Computed gap between filled and empty levels and maximum atomic spin moment for point defects in crystals that contain aluminium

Here are 13 point defects in crystals that contain aluminium, each with its gap between filled and empty levels and maximum atomic spin moment. The numbers come from calculations with PBE0@PBE, run in GPAW 26.7.0. The geometries used here were relaxed in advance with PBE.

```json
[
  {"crystal": "Al2O3", "crystal structure": "R-3c", "defect": "W-doped, cell of 40 atoms", "gap between filled and empty levels (eV)": 4.1, "max. spin moment of an atom (μB)": 2.06},
  {"crystal": "AlGaF6", "crystal structure": "R-3", "defect": "F interstitial, cell of 33 atoms", "gap between filled and empty levels (eV)": 4.9, "max. spin moment of an atom (μB)": 0.57},
  {"crystal": "La2YAlO6", "crystal structure": "R-3", "defect": "16.7% N", "gap between filled and empty levels (eV)": 2.1, "max. spin moment of an atom (μB)": 0.27},
  {"crystal": "GaAlN2", "crystal structure": "P3m1", "defect": "Al vacancy, cell of 35 atoms", "gap between filled and empty levels (eV)": 1.1, "max. spin moment of an atom (μB)": 0.24},
  {"crystal": "ZnAl2Se4", "crystal structure": "I-4", "defect": "Al vacancy (site 1 of 2), cell of 34 atoms", "gap between filled and empty levels (eV)": 1.2, "max. spin moment of an atom (μB)": 0.24},
  {"crystal": "Al3Ga2InN6", "crystal structure": "Cm", "defect": "Ga vacancy (site 1 of 2), cell of 35 atoms", "gap between filled and empty levels (eV)": 0.9, "max. spin moment of an atom (μB)": 0.23},
  {"crystal": "NaAlO2", "crystal structure": "R-3m", "defect": "H interstitial, cell of 53 atoms", "gap between filled and empty levels (eV)": 4.0, "max. spin moment of an atom (μB)": 0.22},
  {"crystal": "AlN", "crystal structure": "wurtzite", "defect": "Al vacancy, cell of 35 atoms", "gap between filled and empty levels (eV)": 1.4, "max. spin moment of an atom (μB)": 0.22},
  {"crystal": "Al5GaN6", "crystal structure": "Cm", "defect": "Al vacancy (site 4 of 5), cell of 35 atoms", "gap between filled and empty levels (eV)": 1.3, "max. spin moment of an atom (μB)": 0.22},
  {"crystal": "AlBi3O6", "crystal structure": "R3", "defect": "Sn-doped, cell of 30 atoms", "gap between filled and empty levels (eV)": 1.7, "max. spin moment of an atom (μB)": 0.19},
  {"crystal": "AlGa4InN6", "crystal structure": "P3m1", "defect": "Ga interstitial, cell of 37 atoms", "gap between filled and empty levels (eV)": 1.4, "max. spin moment of an atom (μB)": 0.13},
  {"crystal": "AlB2N3", "crystal structure": "Cm", "defect": "N vacancy (next to 1 B), cell of 29 atoms", "gap between filled and empty levels (eV)": 2.0, "max. spin moment of an atom (μB)": 0.09},
  {"crystal": "AlBN2", "crystal structure": "P-4m2", "defect": "N vacancy, cell of 31 atoms", "gap between filled and empty levels (eV)": 1.6, "max. spin moment of an atom (μB)": 0.06}
]
```

Sorting the crystals by gap between filled and empty levels does not sort them by maximum atomic spin moment in any recognisable way. The mean gap between filled and empty levels comes to 1.4 eV for the 7 crystals that contain nitrogen. It comes to 3.0 eV for all the others.